# Films with (11-20) faces that contain nitrogen: calculated surface energy and work function

The table below lists 6 films with (11-20) faces that contain nitrogen together with their surface energy and work function, all of which were calculated with LDA in SIESTA.

| crystal | crystal structure | film | surface energy (J/m²) | work function (eV) |
|---|---|---|---|---|
| AlInSbN(11-20) | R3m | 5.8 Å | 0.648 | 4.71 |
| ZrTiN2(11-20) | R-3m | 7.7 Å | 3.223 | 2.76 |
| ZnSnN2(11-20) | P-6m2 | 5.4 Å | 1.300 | 4.84 |
| MoN(11-20) | P6_3/mmc | 4.2 Å | 3.072 | 4.11 |
| Cd2NF(11-20) | R-3m | 6.9 Å | 1.345 | 4.60 |
| HfTiN2(11-20) | P-6m2 | 7.5 Å | 3.378 | 3.48 |

On the whole, the surface energy and the work function move in opposite directions: where the surface energy is higher, the work function is mostly smaller, with some exceptions. Compare ZnSnN2(11-20) with AlInSbN(11-20): ZnSnN2(11-20) has the higher surface energy, 1.300 J/m² against 0.648 J/m², while its work function of 4.84 eV is larger than the 4.71 eV of AlInSbN(11-20). The two ends of the table in work function are ZnSnN2(11-20), with 4.84 eV, and ZrTiN2(11-20), with 2.76 eV, the former having the largest work function and the latter the smallest work function.